Calculated with PBEsol in VASP: formation energy, maximum atomic spin moment, density and mean nearest-neighbour distance for 13 crystals that contain cobalt.

```
crystal     structure  formation energy (eV/atom)  max. spin moment of an atom (μB)  density (g/cm³)  mean nearest-neighbour distance (Å)
Co2Ni3Pt3        P4mm                      -0.012                              1.83            14.81                                 2.51
Co6PdIr3           Pm                       0.101                              1.80            14.10                                 2.50
TaCoCu           Cmcm                      -0.028                              0.71            13.20                                 2.49
MnFeCoPt         Pmm2                      -0.103                              2.69            12.64                                 2.45
CoRh3Ru2         P3m1                       0.068                              1.43            12.13                                 2.59
CoCuPdSn         Pmm2                      -0.083                              0.96            10.30                                 2.66
Co4NiRuGe4     P4/mmm                      -0.112                              0.56             9.62                                 2.46
Fe3Co2Ni3          Pm                       0.010                              2.46             8.99                                 2.44
Ga2FeCo          P2_1                      -0.182                              1.91             8.60                                 2.38
Mn2CoCuSb2      P-4m2                       0.000                              3.59             7.85                                 2.51
Ti3Co5          Im-3m                      -0.280                              0.93             7.69                                 2.49
FeCoO2           P2/m                      -0.851                              3.43             6.77                                 2.09
NdAl4Co          Pmma                      -0.526                              3.03             5.04                                 2.52
```

Formation energy tends to be higher where density is higher. MnFeCoPt and Fe3Co2Ni3 go against this: MnFeCoPt has the higher density (12.64 g/cm³ against 8.99 g/cm³) but the lower formation energy (-0.103 eV/atom against 0.010 eV/atom). Co2Ni3Pt3 and CoRh3Ru2 give another counterexample. The density of Co2Ni3Pt3, 14.81 g/cm³, is higher than the 12.13 g/cm³ of CoRh3Ru2, while the formation energy of Co2Ni3Pt3, -0.012 eV/atom, is lower than the 0.068 eV/atom of CoRh3Ru2. Formation energy is highest for Co6PdIr3 (0.101 eV/atom) and lowest for FeCoO2 (-0.851 eV/atom).